## Crystals of three elements: bulk modulus, maximum zone-centre phonon frequency without LO shift and mean nearest-neighbour distance

Consider 12 crystals of three elements. For each of them, bulk modulus, maximum zone-centre phonon frequency without LO shift and mean nearest-neighbour distance were calculated with PET-OMat-S, using UPET 0.3.1, and the results are collected in the table.

| crystal | bulk modulus (GPa) | max. phonon at Γ, no LO shift (cm⁻¹) | mean nearest-neighbour distance (Å) |
|---|---|---|---|
| Al6CoIr3 (P3m1) | 157.9 | 398.72 | 2.502 |
| NiIr2Si6 (I4/mmm) | 167.1 | 378.25 | 2.417 |
| CoPtSi (half-Heusler) | 193.2 | 367.17 | 2.387 |
| FeRuSi4 (R-3m) | 171.8 | 345.47 | 2.334 |
| KIrS2 (P-3m1) | 69.0 | 338.64 | 2.612 |
| TiNiSi (half-Heusler) | 139.3 | 333.95 | 2.415 |
| LaZnSi (P6_3/mmc) | 73.9 | 316.02 | 2.720 |
| CrCoSb4 (P2/m) | 57.9 | 269.74 | 2.591 |
| Ni6PdPt (P4/mmm) | 196.6 | 260.48 | 2.572 |
| Cd2TeS (P3m1) | 41.6 | 240.01 | 2.648 |
| HfTiAg3 (P4mm) | 113.8 | 236.45 | 2.859 |
| ScTaPd6 (P4/mmm) | 164.1 | 207.40 | 2.781 |

The mean nearest-neighbour distance ranges from 2.334 Å for FeRuSi4 up to 2.859 Å for HfTiAg3. Maximum zone-centre phonon frequency without LO shift and mean nearest-neighbour distance tend to move in opposite directions here, a higher maximum zone-centre phonon frequency without LO shift mostly coming with a smaller mean nearest-neighbour distance. Compare Al6CoIr3 with FeRuSi4. With 398.72 cm⁻¹ against 345.47 cm⁻¹, Al6CoIr3 has the higher maximum zone-centre phonon frequency without LO shift, and still its mean nearest-neighbour distance is larger: 2.502 Å against 2.334 Å. Turning to KIrS2 and Ni6PdPt, we meet another exception. The maximum zone-centre phonon frequency without LO shift is higher for KIrS2 (338.64 cm⁻¹) than for Ni6PdPt (260.48 cm⁻¹), yet the mean nearest-neighbour distance of KIrS2 is larger, at 2.612 Å compared with 2.572 Å for Ni6PdPt.